Comparison of films that contain selenium by minimum direct gap and electron affinity

The table below lists the minimum direct gap and electron affinity of 6 films that contain selenium. All values were calculated with PBEsol+D3(BJ) in GPAW 26.7.0. The geometries used here come from an earlier relaxation with PBE, not with the method that produced the tabulated values.

```
crystal	crystal structure	film	minimum direct gap (eV)	electron affinity (eV)
MgZnSeS(11-20)	P3m1	6.1 Å	2.63	3.492
BiSeCl(010)	Pnma	8.3 Å	2.02	3.633
ZnSe(110)	zinc blende	10.1 Å	1.69	4.034
GaAgSe2(110)	I-42d	6.4 Å	1.57	4.205
InCuSe2(110)	I-42d	4.2 Å	1.16	4.164
SnSe2(001)	Fd-3m	8.3 Å	0.30	5.179
```

- There is a general tendency for a larger electron affinity to go with a smaller minimum direct gap. Do not expect it to hold for every pair.
- A case that breaks the pattern is GaAgSe2(110). Its electron affinity of 4.205 eV is larger than the 4.164 eV of InCuSe2(110), and yet its minimum direct gap, at 1.57 eV, is larger than the 1.16 eV of InCuSe2(110).
- Of all entries, SnSe2(001) has the largest electron affinity (5.179 eV) and MgZnSeS(11-20) has the smallest electron affinity (3.492 eV).